Computed volume per atom, minimum direct gap and effective electron mass for a set of crystals that contain sulfur

Listed in the table are the volume per atom, minimum direct gap and effective electron mass of 14 crystals that contain sulfur, computed with PBEsol using the GPAW 26.7.0 code.

| crystal | structure | volume per atom (Å³) | minimum direct gap (eV) | electron mass (mₑ) |
|---|---|---|---|---|
| ZnCdSeS | Pmm2 | 23.36 | 0.9 | 0.10 |
| Zn3Te2S | P3m1 | 24.85 | 0.4 | 0.11 |
| CdCu2SiSe2S2 | Fmm2 | 20.32 | 0.7 | 0.12 |
| HfPbSO2 | P4/mmm | 17.21 | 1.4 | 0.17 |
| KInS2 | R-3m | 23.40 | 2.2 | 0.21 |
| Mg6TeSeS4 | P3 | 24.64 | 2.6 | 0.23 |
| Ca2MgS3 | P-3m1 | 20.68 | 3.2 | 0.43 |
| Mg4Ta2S9 | P-3c1 | 19.71 | 1.0 | 0.47 |
| NaLuS2 | R-3m | 21.13 | 3.1 | 0.49 |
| Cs2HgS2 | Pbam | 36.12 | 2.3 | 0.54 |
| Li6HS2Cl | C2 | 17.01 | 3.8 | 0.59 |
| YAlS3 | R-3c | 19.02 | 1.3 | 0.67 |
| Sr2MgB2S6 | C2/m | 20.53 | 1.6 | 0.80 |
| Y2Se2S | P-6m2 | 28.89 | 1.6 | 0.85 |

There is no obvious tendency connecting volume per atom and effective electron mass in this table, so one cannot be used to guess the other. The volume per atom ranges from 17.01 Å³ for Li6HS2Cl up to 36.12 Å³ for Cs2HgS2.